The following table covers 8 point defects in crystals that contain silicon. It shows their calculated maximum shift of a host atom and defect formation energy, obtained with PBEsol in GPAW.

```json
[
  {"crystal": "SiP2", "crystal structure": "Pa-3", "defect": "Si-on-P antisite, cell of 24 atoms", "max. shift of a host atom (Å)": 0.03, "defect formation energy (eV)": 1.63},
  {"crystal": "Si4Ge5Sn", "crystal structure": "Imm2", "defect": "Si-on-Ge antisite (site 2 of 5), cell of 30 atoms", "max. shift of a host atom (Å)": 0.04, "defect formation energy (eV)": 0.06},
  {"crystal": "BaSrSi4", "crystal structure": "I-4m2", "defect": "Sr vacancy, cell of 29 atoms", "max. shift of a host atom (Å)": 0.05, "defect formation energy (eV)": 3.73},
  {"crystal": "TaSiC2", "crystal structure": "R3m", "defect": "Ta vacancy, cell of 27 atoms", "max. shift of a host atom (Å)": 0.08, "defect formation energy (eV)": 3.79},
  {"crystal": "SiGe", "crystal structure": "Pmma", "defect": "F interstitial, +3% biaxial strain in the (010) plane, cell of 33 atoms", "max. shift of a host atom (Å)": 0.60, "defect formation energy (eV)": -2.01},
  {"crystal": "TiSi", "crystal structure": "Cmmm", "defect": "B interstitial, cell of 33 atoms", "max. shift of a host atom (Å)": 0.80, "defect formation energy (eV)": 0.63},
  {"crystal": "Si3Ge7", "crystal structure": "R3m", "defect": "Ge interstitial, cell of 31 atoms", "max. shift of a host atom (Å)": 1.47, "defect formation energy (eV)": 3.03},
  {"crystal": "Si7Sn2C", "crystal structure": "Cm", "defect": "Si vacancy (site 1 of 7), cell of 29 atoms", "max. shift of a host atom (Å)": 2.31, "defect formation energy (eV)": 1.57}
]
```

We find no clear trend connecting maximum shift of a host atom and defect formation energy for these crystals. Of all the crystals here, the Ta vacancy in TaSiC2 has the highest defect formation energy, with 3.79 eV. The lowest defect formation energy is found for the F interstitial in SiGe, with -2.01 eV.

The defects have no charge. When atoms are added or removed, they are exchanged with the pure elements, and the energies are given on that basis.